13 antimony-doped crystals were calculated with MACE-MPA-0 in MACE. The table gives their change in volume per atom and distance to the site's neighbours.

| crystal | crystal structure | defect | change in volume (%) | mean distance to neighbours (Å) |
|---|---|---|---|---|
| Bi2Te | P-3m1 | Sb-doped, cell of 36 atoms | −0.287 | 3.3522 |
| HgTe | P3_121 | Sb-doped, cell of 24 atoms | −0.874 | 2.9960 |
| In4SnS8 | R3m | Sb-doped, cell of 26 atoms | 1.628 | 2.9053 |
| Zr4Pt3RuSi4 | Pm | Sb-doped, cell of 24 atoms | 2.315 | 2.8039 |
| ZnCu2GeSe4 | I-42m | Sb-doped, cell of 32 atoms | 2.334 | 2.7012 |
| Zn2CdS3 | P3m1 | Sb-doped, cell of 24 atoms | 1.151 | 2.6759 |
| Zn2Cd2TeSe3 | Pmm2 | Sb-doped, cell of 32 atoms | 1.288 | 2.6749 |
| Si3Ge5 | P3m1 | Sb-doped, cell of 32 atoms | 1.452 | 2.6077 |
| Si13Ge3 | R3m | Sb-doped, cell of 32 atoms | 1.210 | 2.5798 |
| AlNi | CsCl type | Sb-doped, cell of 32 atoms | 2.092 | 2.5750 |
| Mg6ZnO7 | C2/m | Sb-doped, cell of 42 atoms | 4.557 | 2.2931 |
| Mg2SiGeN4 | P2_1 | Sb-doped, cell of 32 atoms | 3.920 | 2.0111 |
| Si3GeO8 | Cmmm | Sb-doped, cell of 24 atoms | 7.749 | 1.9952 |

As a rule, the entries with larger distances to the site's neighbours show smaller changes in volume per atom. The trend breaks for Sb-doped Zr4Pt3RuSi4 and Sb-doped Si13Ge3. Although the distance to the site's neighbours of Sb-doped Zr4Pt3RuSi4 is larger, at 2.8039 Å against 2.5798 Å, its change in volume per atom of 2.315 % is larger than the 1.210 % of Sb-doped Si13Ge3. Another case is Sb-doped In4SnS8 against Sb-doped Zn2CdS3. The distance to the site's neighbours is 2.9053 Å for Sb-doped In4SnS8 and 2.6759 Å for Sb-doped Zn2CdS3, so Sb-doped In4SnS8 has the larger distance to the site's neighbours. Its change in volume per atom, however, is larger, at 1.628 % compared with 1.151 % for Sb-doped Zn2CdS3. Sb-doped Mg2SiGeN4: distance to the site's neighbours 2.0111 Å, change in volume per atom 3.920 %. Sb-doped Si3GeO8: distance to the site's neighbours 1.9952 Å, change in volume per atom 7.749 %. Close in distance to the site's neighbours, far apart in change in volume per atom.